The table lists density of states near the Fermi level and surface energy for 15 films that contain molybdenum, calculated with LDA in VASP.

```
crystal,crystal structure,film,DOS within 0.2 eV of the Fermi level (states/eV per atom),surface energy (J/m²)
IrMo(11-20),WC type,6.8 Å,1.131,3.6
TaMo4(010),Fmmm,4.5 Å,0.985,3.0
Ni3Mo(100),Pmmn,6.2 Å,0.972,2.8
Mo2P2O(0001),R-3m,6.2 Å,0.960,1.2
NbMoAs2(100),Imm2,6.7 Å,0.886,2.3
CaMoS2Cl(100),I-4m2,3.8 Å,0.880,0.8
WMo2(010),Cmmm,13.2 Å,0.693,3.4
Mo2N(10-11),R-3m,4.9 Å,0.690,2.6
NbMo5(010),Cmmm,20.0 Å,0.658,3.2
TiMo3C2N2(11-20),P-3m1,4.3 Å,0.653,3.5
W2Mo(10-10),P-3m1,15.4 Å,0.601,3.7
Nb2W2Mo(100),C2/m,19.4 Å,0.580,3.1
TiMoN2(10-10),P-3m1,4.9 Å,0.515,2.3
WMoSi4(100),C2/m,7.8 Å,0.508,2.7
NiMo2B2(010),Immm,9.0 Å,0.469,3.5
```

The highest density of states near the Fermi level belongs to IrMo(11-20) (1.131 states/eV per atom), the lowest to NiMo2B2(010) (0.469 states/eV per atom). Here the surface energy and the density of states near the Fermi level are not clearly related.